The following entries cover 7 point defects in crystals that contain zirconium. Their maximum shift of a host atom and density of states near the Fermi level are calculated values, obtained with PBEsol in GPAW.

```
crystal  crystal structure                                               defect  max. shift of a host atom (Å)  DOS within 0.4 eV of the Fermi level (states/eV per atom)
ZrSiO               P4/nmm                         Si vacancy, cell of 23 atoms                            0.2                                                      0.288
Zr                     hcp                    Zr interstitial, cell of 37 atoms                            0.4                                                      1.092
ZrTaC2                R-3m                         Ta vacancy, cell of 27 atoms                            0.1                                                      0.259
Zr2CS             P6_3/mmc                    C-on-S antisite, cell of 32 atoms                            0.1                                                      0.244
ZrHf3C4               Cmmm  C vacancy (next to 4 Hf and 2 Zr), cell of 31 atoms                            0.1                                                      0.179
ZrCuSiP             P4/nmm                     P interstitial, cell of 33 atoms                            2.1                                                      0.316
ZrGeSb              P4/nmm                    Zr interstitial, cell of 25 atoms                            0.4                                                      0.311
```

At one end of the range stands the Zr interstitial in Zr, with a density of states near the Fermi level of 1.092 states/eV per atom. At the other stands the C vacancy in ZrHf3C4, with 0.179 states/eV per atom. On the whole, the density of states near the Fermi level is higher where the maximum shift of a host atom is larger. Compared with the Zr interstitial in Zr, the P interstitial in ZrCuSiP has the larger maximum shift of a host atom (2.1 Å against 0.4 Å) and yet the lower density of states near the Fermi level (0.316 states/eV per atom against 1.092 states/eV per atom).